The table below lists the density of states near the Fermi level and Fermi velocity of 10 crystals that contain palladium, as calculated with PBE in FLEUR MaX-R8.1. Before the values were computed, the structures were relaxed with PBEsol. No calculation is needed for the mean atomic mass, which is determined by the formula of each crystal.

| crystal | DOS within 0.2 eV of the Fermi level (states/eV per atom) | mean atomic mass (u) | mean Fermi velocity (×10⁵ m/s) |
|---|---|---|---|
| ZnInCdPd (P4mm) | 0.3 | 99.76 | 9.90 |
| Mg3Pd (Cu3Au type) | 0.3 | 44.83 | 9.95 |
| Cu3Pd (Cu3Au type) | 0.4 | 74.26 | 6.98 |
| TlPd3 (I4/mmm) | 0.4 | 130.91 | 6.73 |
| Pd2Si (antifluorite) | 0.6 | 80.31 | 5.62 |
| Ti2Pd (I4/mmm) | 0.6 | 67.38 | 4.15 |
| CdPd2Pt (C2/m) | 0.9 | 130.08 | 3.32 |
| Zr2NiPd (P4/mmm) | 1.2 | 86.89 | 3.51 |
| Fe2PdRu (P4/mmm) | 1.5 | 79.80 | 2.04 |
| PdPt (P4/mmm) | 1.8 | 150.75 | 3.44 |

The Fermi velocity ranges from 2.04 ×10⁵ m/s for Fe2PdRu to 9.95 ×10⁵ m/s for Mg3Pd. Crystals with a higher Fermi velocity are generally found to have a lower density of states near the Fermi level, although the trend is not followed in every case. Exceptions do occur. For Zr2NiPd, a Fermi velocity of 3.51 ×10⁵ m/s is found together with a density of states near the Fermi level of 1.2 states/eV per atom, and for CdPd2Pt, a Fermi velocity of 3.32 ×10⁵ m/s together with a density of states near the Fermi level of 0.9 states/eV per atom. Thus Zr2NiPd has the higher Fermi velocity, but its density of states near the Fermi level is higher.